# Values of band gaps calculated for crystals of space group P1 that contain tellurium

Below are the band gaps of 6 crystals of space group P1 that contain tellurium, obtained from LDA calculations in GPAW. All structures were first relaxed with r2SCAN and then used for these calculations. The mean atomic mass is not a calculated result but follows directly from the chemical formula.

| crystal | mean atomic mass (u) | band gap (eV) |
|---|---|---|
| Al2Cu2TeSeS2 | 56.47 | 1.12 |
| AlAgTeS | 73.63 | 0.88 |
| CdPb3Te2SeS | 137.53 | 0.46 |
| In2CdTe4 | 121.78 | 0.33 |
| CdHg4Te4Se | 150.41 | 0.00 |
| PdPt3Te7Se | 138.65 | 0.00 |

Ordered by band gap, the crystals fall roughly into the reverse order of mean atomic mass. CdPb3Te2SeS is an exception: its band gap is larger than that of In2CdTe4 (0.46 eV against 0.33 eV), yet its mean atomic mass is higher (137.53 u against 121.78 u). Of the crystals listed, 3 contain sulfur. Their band gap averages 0.82 eV, that of the others 0.11 eV.